Table of volume per atom and density, crystals of space group Fm-3m

The table lists the volume per atom and density of 9 crystals of space group Fm-3m, calculated with PET-MAD-S 1.6 in UPET 0.3.1. The mean atomic mass is not a calculated result. It follows from the formula.

| crystal | volume per atom (Å³) | density (g/cm³) | mean atomic mass (u) |
|---|---|---|---|
| Ba2ZrPbO6 | 15.3 | 7.245 | 66.9 |
| Sr2HfTiO6 | 12.9 | 6.410 | 49.8 |
| Cs2AuAsBr6 | 32.6 | 5.182 | 101.7 |
| Cs2InAgBr6 | 33.7 | 4.763 | 96.8 |
| Cs2AgSbBr6 | 35.3 | 4.581 | 97.5 |
| K2PtBr6 | 31.1 | 4.470 | 83.6 |
| Cs2SeBr6 | 35.8 | 4.248 | 91.6 |
| Rb2InAgCl6 | 28.2 | 3.564 | 60.6 |
| RbK2BiI6 | 53.7 | 3.506 | 113.4 |

Where the volume per atom is larger, the mean atomic mass is usually higher too. Compare Cs2SeBr6 and Cs2AuAsBr6: volume per atom 35.8 Å³ against 32.6 Å³, mean atomic mass 91.6 u against 101.7 u. Despite the larger volume per atom, Cs2SeBr6 has the lower mean atomic mass. Range of the volume per atom: from 12.9 Å³ for Sr2HfTiO6 to 53.7 Å³ for RbK2BiI6.